# Sheets that contain tellurium and their minimum direct gap, ionisation energy and electron affinity

The minimum direct gap, ionisation energy and electron affinity of 8 sheets that contain tellurium are given below. Each value is a calculated result. The calculations used PBE0@PBE in GPAW 26.7.0. All structures had been relaxed with PBE+D3(BJ) before this step.

| crystal | form | minimum direct gap (eV) | ionisation energy (eV) | electron affinity (eV) |
|---|---|---|---|---|
| Bi2Te3 | single layer | 2.41 | 6.0 | 3.859 |
| Bi2TeSe2 | parallel, Se over Se | 2.16 | 6.3 | 4.270 |
| Bi3SbTe6 | single layer | 2.16 | 5.8 | 3.833 |
| InTe | 2 layers | 2.13 | 5.6 | 3.558 |
| Sb2Te3 | single layer | 1.85 | 5.4 | 3.544 |
| BiSbTeSe2 | parallel, Se over Te | 1.48 | 5.7 | 4.286 |
| SbAsTe2S | 2 layers | 1.44 | 5.1 | 3.757 |
| As2Te3 | 2 layers | 1.44 | 5.2 | 3.808 |

The electron affinity ranges from 3.544 eV to 4.286 eV. The low end is Sb2Te3. The high end is BiSbTeSe2. Crystals with a larger electron affinity mostly have a higher ionisation energy as well. This is a tendency, not a strict rule. An exception: BiSbTeSe2 has an electron affinity of 4.286 eV, above the 3.859 eV of Bi2Te3. Its ionisation energy, 5.7 eV, is lower than the 6.0 eV of Bi2Te3. 4 crystals contain bismuth. Their mean electron affinity is 4.062 eV. The mean for the others is 3.667 eV.